# Young's modulus, bulk modulus and density of crystals that contain indium

Listed below are the Young's modulus, bulk modulus and density of 13 crystals that contain indium. The values were calculated with UPET at the PET-OMat-S level.

```
crystal         structure  Young's modulus (GPa)  bulk modulus (GPa)  density (g/cm³)
Hf4AlInC2           P-6m2                  221.4              132.05             10.6
MgMn6InC2           Fm-3m                  162.8              113.56              6.8
ThIn4C4              I4/m                  108.7              110.12              8.2
InAg6Sn             Fm-3m                   39.1               74.49              9.5
InBAs2              P-4m2                   89.9               74.24              5.5
In3BAs4                Pm                   69.4               55.37              5.4
In2CuAgSe2S2          P-4                   49.1               53.10              5.1
Ga4In4Sb3As3P2         C2                   70.9               49.86              5.1
In3CuSn                Cm                   11.1               47.57              7.3
Al4In4Sb5As3         Pmm2                   64.0               47.13              4.8
In3SbAsP             Imm2                   58.6               46.20              5.2
Al5In3Bi2Sb4P2         Cm                   60.3               45.49              4.9
Li3GaIn               R3m                   62.3               34.53              4.0
```

The densities range from 4.0 g/cm³ for Li3GaIn to 10.6 g/cm³ for Hf4AlInC2. A broad positive correlation between bulk modulus and density is observed, with a higher bulk modulus mostly going together with a higher density. An exception is provided by In3BAs4 and In3CuSn: In3BAs4 has the higher bulk modulus (55.37 GPa against 47.57 GPa), yet its density is lower (5.4 g/cm³ against 7.3 g/cm³). The trend is also broken by MgMn6InC2 and InAg6Sn, since the bulk modulus of MgMn6InC2 (113.56 GPa) is higher than that of InAg6Sn (74.49 GPa), while the density of MgMn6InC2 (6.8 g/cm³) is lower than that of InAg6Sn (9.5 g/cm³). When the crystals are divided according to whether they contain carbon, mean densities of 8.5 g/cm³ (for the 3 that do) and 5.7 g/cm³ (for the others) are obtained. The synthesisability of these crystals is not addressed by calculations of this type, and a number of them are purely hypothetical.